We consider here 20 crystals that contain cobalt, whose net spin moment per atom and degree of spin polarisation near the Fermi level were computed with r2SCAN in Quantum ESPRESSO and are listed in the table that follows. All structures had been relaxed beforehand at the PBEsol level. The mean atomic mass depends only on the formula and is therefore not a calculated quantity.

| crystal | structure | net moment per atom (μB) | degree of spin polarisation (%) | mean atomic mass (u) |
|---|---|---|---|---|
| Co2B | I4/mcm | 0.9 | 65.07 | 42.89 |
| LaCo2P2 | I4/mmm | 0.2 | 24.50 | 63.74 |
| YCo5 | P6/mmm | 1.3 | 76.68 | 63.93 |
| Co2NiAg | P4/mmm | 1.1 | 75.48 | 71.11 |
| Mn2Fe2CoNi3 | P4mm | 2.0 | 51.11 | 57.07 |
| Co7Rh3 | P3m1 | 1.5 | 43.95 | 72.13 |
| AlCo3Cu4 | P3m1 | 0.7 | 41.30 | 57.25 |
| Co3Cu4Pt | P3m1 | 0.7 | 39.74 | 78.26 |
| MnFeCoNi | P4mm | 2.1 | 57.68 | 57.10 |
| CoPt | P4/mmm | 1.2 | 65.54 | 127.01 |
| CoCu | CsCl type | 0.9 | 65.60 | 61.24 |
| MnCoB2 | Pmn2_1 | 0.5 | 47.42 | 33.87 |
| BeCo | CsCl type | 0.3 | 74.91 | 33.97 |
| CoRh | WC type | 1.4 | 50.30 | 80.92 |
| CoNiSi | half-Heusler | 0.7 | 69.13 | 48.57 |
| NbCoNiIr | Pmmm | 0.2 | 42.29 | 100.69 |
| Co3Ir | Pmm2 | 1.5 | 38.62 | 92.25 |
| NbCoNiRu | Pmmm | 0.4 | 51.29 | 77.90 |
| CoNi3 | P6_3/mmc | 1.0 | 80.57 | 58.75 |
| TiCo4W | F-43m | 1.1 | 11.33 | 77.91 |

Consider AlCo3Cu4 and MnFeCoNi. Their mean atomic masses are nearly equal, 57.25 u against 57.10 u, whereas their net spin moments per atom, 0.7 μB against 2.1 μB, are not. Knowing the mean atomic mass of a crystal in this set would tell one little about its net spin moment per atom. For the other crystals the mean net spin moment per atom is 0.9 μB, while for the 3 that contain manganese it is 1.5 μB.